## Density of states near the Fermi level and maximum atomic spin moment computed for a set of crystals that contain strontium

We calculated the density of states near the Fermi level and maximum atomic spin moment of 10 crystals that contain strontium with r2SCAN+rVV10. The runs were done in VASP. The table below collects the results. Before computing these properties, we relaxed each structure with r2SCAN.

```
crystal    structure  DOS within 0.2 eV of the Fermi level (states/eV per atom)  max. spin moment of an atom (μB)
Sr2VO4        I4/mmm                                                      0.282                              1.00
Sr2CrO4       I4/mmm                                                      0.416                              1.99
Sr2CrGeO6      Fm-3m                                                      0.365                              2.12
Sr2ZrRuO6     P4/mmm                                                      0.202                              1.56
Sr2CrPbO6      Fm-3m                                                      0.480                              2.07
Sr2CrSnO6      Fm-3m                                                      0.426                              2.08
Sr2TiRuO6       I4/m                                                      0.217                              1.46
Sr2HfRuO6       I4/m                                                      0.286                              1.48
SrCaRu2O6       Imm2                                                      0.285                              1.46
Sr2TiCrO6      Fm-3m                                                      0.365                              2.04
```

At 2.12 μB, Sr2CrGeO6 shows the largest maximum atomic spin moment of the set. Sr2VO4 shows the smallest, with 1.00 μB. Crystals with a larger maximum atomic spin moment tend to have a higher density of states near the Fermi level. The trend is not strict. The trend does not hold for Sr2ZrRuO6 and SrCaRu2O6. Sr2ZrRuO6 has a maximum atomic spin moment of 1.56 μB, which is larger than the 1.46 μB of SrCaRu2O6. Its density of states near the Fermi level of 0.202 states/eV per atom is still lower than the 0.285 states/eV per atom of SrCaRu2O6. The trend likewise fails for Sr2CrGeO6 and Sr2CrPbO6. With 2.12 μB against 2.07 μB, Sr2CrGeO6 has the larger maximum atomic spin moment. The density of states near the Fermi level of Sr2CrGeO6 (0.365 states/eV per atom) is still lower than that of Sr2CrPbO6 (0.480 states/eV per atom). Averaged over the 5 crystals that contain chromium, the maximum atomic spin moment is 2.06 μB. The other crystals give a mean of 1.39 μB.